## Data set on indium-doped crystals: substitution energy and maximum gap near the Fermi level

This section reports the substitution energy and maximum gap near the Fermi level of 18 indium-doped crystals. The values were calculated with Quantum ESPRESSO 7.5, using PBEsol.

| crystal | crystal structure | defect | substitution energy (eV) | max. gap near the Fermi level (eV) |
|---|---|---|---|---|
| Si3N4 | P6_3/m | In-doped, cell of 28 atoms | 6.0 | 3.96 |
| Si3Ge2SnN8 | C2 | In-doped, cell of 28 atoms | 4.6 | 1.88 |
| GeO2 | P3_121 | In-doped, cell of 27 atoms | 3.4 | 2.92 |
| TiSiC2 | P3m1 | In-doped, cell of 36 atoms | 3.3 | 0.37 |
| GaAlN2 | Cm | In-doped, cell of 36 atoms | 3.3 | 2.53 |
| Sc3Al2GaN6 | Cm | In-doped, cell of 24 atoms | 2.8 | 2.73 |
| Ge2SiN4 | Cc | In-doped, cell of 28 atoms | 2.6 | 2.24 |
| ZnAl2O4 | Cmcm | In-doped, cell of 42 atoms | 2.4 | 3.03 |
| GeSnO4 | P-42_1m | In-doped, cell of 24 atoms | 2.1 | 1.10 |
| SiGeSnN4 | Cc | In-doped, cell of 28 atoms | 1.3 | 1.45 |
| Zn3CdSe4 | P-43m | In-doped, cell of 32 atoms | 1.1 | 0.83 |
| MgZnO2 | Cm | In-doped, −1.5% biaxial strain in the (10-10) plane, cell of 36 atoms | 1.1 | 1.31 |
| ZnCdTe2 | P3m1 | In-doped, cell of 36 atoms | 1.0 | 0.56 |
| Sc4GaN5 | R-3m | In-doped, cell of 40 atoms | 0.9 | 0.35 |
| CdS | wurtzite | In-doped, cell of 36 atoms | 0.8 | 0.94 |
| MgZn3O4 | P3m1 | In-doped, cell of 32 atoms | 0.8 | 0.79 |
| SiGe | zinc blende | In-doped, cell of 32 atoms | 0.7 | 0.36 |
| Be3CdO4 | Pm | In-doped, cell of 32 atoms | 0.3 | 1.33 |

A broad positive relation between maximum gap near the Fermi level and substitution energy is observed: a larger maximum gap near the Fermi level mostly goes with a higher substitution energy. This does not hold for In-doped Be3CdO4 compared with In-doped TiSiC2. With a larger maximum gap near the Fermi level, 1.33 eV versus 0.37 eV, In-doped Be3CdO4 nonetheless has a lower substitution energy, 0.3 eV versus 3.3 eV. Similarly, the results for In-doped ZnAl2O4 and In-doped Si3Ge2SnN8 do not fit the tendency. With 3.03 eV and 1.88 eV, respectively, the maximum gap near the Fermi level is larger for In-doped ZnAl2O4, but the substitution energy of In-doped ZnAl2O4, 2.4 eV, is lower than that of In-doped Si3Ge2SnN8, 4.6 eV. The 3 crystals that contain aluminium have a mean maximum gap near the Fermi level of 2.76 eV, against 1.36 eV for the rest.

Only neutral defects are treated, and atoms added or removed are exchanged with the pure elements.